Below are the birefringence, static permittivity and effective electron mass of 9 crystals of space group R3. All values were calculated with PBEsol in VASP.

| crystal | birefringence, extraordinary less ordinary index | static relative permittivity | electron mass (mₑ) |
|---|---|---|---|
| LiTa2AgO6 | 0.00 | 61.3 | 0.854 |
| HfTiCd2O6 | −0.08 | 39.2 | 0.439 |
| HfZn2GeO6 | −0.03 | 23.7 | 0.304 |
| Lu2ScAlO6 | −0.07 | 16.7 | 0.627 |
| Lu2YScO6 | −0.12 | 15.6 | 0.507 |
| ZnCdGe2O6 | −0.03 | 15.1 | 0.207 |
| Ga3InO6 | −0.04 | 15.0 | 0.201 |
| Cd2SiGeO6 | 0.06 | 12.8 | 0.235 |
| CsCdAs3O6 | 0.03 | 8.7 | 0.887 |

The largest effective electron mass belongs to CsCdAs3O6, at 0.887 mₑ, while Ga3InO6 has the smallest, at 0.201 mₑ. Comparing the static permittivity with the effective electron mass across the table reveals no clear pattern.